The table lists maximum zone-centre phonon frequency without LO shift and density of states near the Fermi level for 7 crystals of two elements. All values were calculated with BLYP in SIESTA 5.4.2.

```
crystal           max. phonon at Γ, no LO shift (cm⁻¹)  DOS within 0.2 eV of the Fermi level (states/eV per atom)
TaC (WC type)                                   461.24                                                      0.853
HfC (rock salt)                                 389.91                                                      0.136
MgZn (Pmma)                                     252.29                                                      0.296
ZnCu (Pmma)                                     232.30                                                      0.253
NbW (Cmmm)                                      208.69                                                      0.651
Ta3Ga (Pm-3n)                                   208.42                                                      1.480
TiRu (CsCl type)                                186.38                                                      0.293
```

The maximum zone-centre phonon frequency without LO shift does not follow the density of states near the Fermi level in any clear way here.